**A computational survey of density and lattice parameter a in crystals of space group P4/mmm that contain oxygen**

Using optB86b-vdW within VASP 6.6.1, we calculated the density and lattice parameter a of 9 crystals of space group P4/mmm that contain oxygen. The results are collected in the table.

| crystal | density (g/cm³) | a (Å) |
|---|---|---|
| Ba2GePbO6 | 7.52 | 4.1838 |
| HfPbSO2 | 8.64 | 4.1087 |
| Ba2HfGeO6 | 7.70 | 4.1015 |
| Ba2GeSnO6 | 7.01 | 4.0648 |
| SrNb2PbO6 | 7.21 | 4.0439 |
| TiCdTeO2 | 6.04 | 3.9149 |
| TiCdSeO2 | 5.72 | 3.8330 |
| TiCdSO2 | 5.07 | 3.7943 |
| Mg3ZnO4 | 4.39 | 3.0020 |

The lattice parameter a generally follows the density, being larger in crystals whose density is higher. One departure from the trend concerns HfPbSO2 and Ba2GePbO6: the density of HfPbSO2 is higher (8.64 g/cm³ versus 7.52 g/cm³), yet its lattice parameter a (4.1087 Å) is smaller than that of Ba2GePbO6 (4.1838 Å).

Of all entries, Ba2GePbO6 shows the largest lattice parameter a, 4.1838 Å, whereas the lattice parameter a of Mg3ZnO4, 3.0020 Å, is the smallest. Substitution down a single group, as in TiCdSO2 3.7943 Å, TiCdSeO2 3.8330 Å, TiCdTeO2 3.9149 Å, raises the lattice parameter a at each step. The mean lattice parameter a is 4.1167 Å for the 3 crystals that contain germanium and 3.7828 Å for all others.